### Volume per atom and band gap of crystals that contain aluminium

Listed below are 9 crystals that contain aluminium with their volume per atom and band gap, as calculated with PBEsol in Quantum ESPRESSO.

| crystal | structure | volume per atom (Å³) | band gap (eV) |
|---|---|---|---|
| TaAl2W3Mo2 | C2 | 15.343 | 0.00 |
| AlIn5Bi6 | P-4m2 | 28.699 | 0.00 |
| AlGaPN | Cm | 14.966 | 0.00 |
| Mn2AlCu | Pmmm | 12.388 | 0.00 |
| ScAlInAs3 | Imm2 | 26.244 | 0.88 |
| ScAlN2 | Pca2_1 | 11.649 | 1.27 |
| Y2AlGaN4 | P3m1 | 14.267 | 1.48 |
| Al2GaInN4 | I-42m | 11.809 | 1.86 |
| MgHf2ZnAl8N12 | Cm | 11.397 | 3.40 |

A mean band gap of 1.60 eV was found for the 5 crystals that contain nitrogen, compared with 0.22 eV for the remainder. Crystals with a larger band gap tended to have a smaller volume per atom. An exception was ScAlInAs3: its band gap of 0.88 eV was larger than the 0.00 eV of Mn2AlCu, yet its volume per atom, 26.244 Å³, was larger than that of Mn2AlCu, 12.388 Å³.

The band gaps from PBEsol were likely to be smaller than measured ones, which is usual for this method.